Crystals that contain ruthenium compared by formation energy, shear modulus and mean nearest-neighbour distance

The rows hold 7 crystals that contain ruthenium. Their formation energy, shear modulus and mean nearest-neighbour distance are calculated values, obtained with MACE-MPA-0 in MACE. The mean atomic mass is not a calculated result. It follows from the formula.

\begin{tabular}{lrrrrr}
\hline
crystal & structure & formation energy (eV/atom) & shear modulus (GPa) & mean nearest-neighbour distance (Å) & mean atomic mass (u) \\
\hline
NiPd2RuGe2 & P-4m2 & -0.339 & 33 & 2.4571 & 86.31 \\
Al3CuRu & I4mm & -0.433 & 75 & 2.5681 & 49.11 \\
RuOs3GeSn3 & P1 & 0.195 & 75 & 2.5486 & 137.56 \\
TiTaNb2Ru4 & Amm2 & -0.384 & 77 & 2.6807 & 102.36 \\
Zr3CoRuWSi3 & Pm & -0.784 & 88 & 2.5420 & 77.97 \\
Zr2AlRu3 & P-3m1 & -0.687 & 101 & 2.7149 & 85.44 \\
Ru2SiGe & P2\_1/m & -0.442 & 106 & 2.4724 & 75.71 \\
\hline
\end{tabular}

The shear modulus ranges from 33 GPa for NiPd2RuGe2 to 106 GPa for Ru2SiGe. Crystals with a higher formation energy tend to have a lower shear modulus. Ru2SiGe and Zr3CoRuWSi3 go against this. Ru2SiGe has the higher formation energy (-0.442 eV/atom against -0.784 eV/atom) but the higher shear modulus (106 GPa against 88 GPa).